# Maximum zone-centre phonon frequency without LO shift and longitudinal speed of sound for a set of crystals that contain germanium

I calculated the maximum zone-centre phonon frequency without LO shift and longitudinal speed of sound of 8 crystals that contain germanium with PBEsol in the unnamed code, and the results are in the table below.

| crystal | structure | max. phonon at Γ, no LO shift (cm⁻¹) | longitudinal speed of sound (km/s) |
|---|---|---|---|
| V2Si3Ge | Amm2 | 382.2 | 7.98 |
| ZrGeO4 | P2_1/c | 774.1 | 7.85 |
| W2MoSi4Ge2 | Fmm2 | 417.0 | 6.89 |
| TiNbSiGe | Cmm2 | 382.6 | 6.08 |
| Zn2SiGeAs4 | I-4 | 378.7 | 5.03 |
| AlNi4Ge3 | Im-3m | 290.4 | 4.97 |
| Mg2HfGeSe6 | R3 | 242.8 | 4.00 |
| BaLiAgGeSe4 | I-4 | 319.9 | 3.41 |

ZrGeO4 has the highest maximum zone-centre phonon frequency without LO shift in the table, 774.1 cm⁻¹, and Mg2HfGeSe6 the lowest, 242.8 cm⁻¹. There is a general tendency for the longitudinal speed of sound and the maximum zone-centre phonon frequency without LO shift to rise together, though not in every case. This does not hold for V2Si3Ge and W2MoSi4Ge2. Although V2Si3Ge has a higher longitudinal speed of sound, 7.98 km/s against 6.89 km/s, its maximum zone-centre phonon frequency without LO shift of 382.2 cm⁻¹ is lower than the 417.0 cm⁻¹ of W2MoSi4Ge2.